# A table of lattice parameter b, mean nearest-neighbour distance and lattice parameter c for crystals of space group Pbam

For 15 crystals of space group Pbam, the lattice parameter b, mean nearest-neighbour distance and lattice parameter c were calculated with SevenNet-l3i5 using SevenNet, and the results are collected in the following table.

\begin{tabular}{lrrr}
\hline
crystal & b (Å) & mean nearest-neighbour distance (Å) & c (Å) \\
\hline
Pb3O4 & 10.14 & 2.26 & 3.4985 \\
Sr2ZrO4 & 10.33 & 2.25 & 3.4207 \\
Mg2SiO4 & 8.86 & 1.89 & 2.8404 \\
HfCd2O4 & 10.40 & 2.15 & 3.2318 \\
TiCd2O4 & 10.15 & 2.08 & 3.0939 \\
Mg2SnO4 & 9.96 & 2.06 & 3.1118 \\
Sr2HfO4 & 10.31 & 2.22 & 3.3745 \\
BaTa2O6 & 10.63 & 2.03 & 3.9506 \\
Cd2SiO4 & 9.72 & 1.97 & 2.9577 \\
Cd2SnO4 & 10.12 & 2.16 & 3.2481 \\
Zn2SnO4 & 9.75 & 1.98 & 3.3062 \\
Na2MgCl4 & 11.98 & 2.61 & 3.8426 \\
Zn2SiO4 & 9.45 & 1.87 & 2.8188 \\
Na2MnCl4 & 11.93 & 2.62 & 3.8832 \\
Ta2O5 & 11.98 & 1.87 & 3.6291 \\
\hline
\end{tabular}

BaTa2O6 has the largest lattice parameter c in the table, 3.9506 Å, and Zn2SiO4 the smallest lattice parameter c, 2.8188 Å. A tendency can be seen for the lattice parameter b to be larger in crystals whose lattice parameter c is larger. For Pb3O4 and HfCd2O4 the tendency does not hold. With 3.4985 Å, the lattice parameter c of Pb3O4 is larger than the 3.2318 Å of HfCd2O4, yet its lattice parameter b, 10.14 Å, is smaller than 10.40 Å. A mean lattice parameter c of 2.8723 Å is found for the 3 crystals that contain silicon, compared with 3.4659 Å for the others.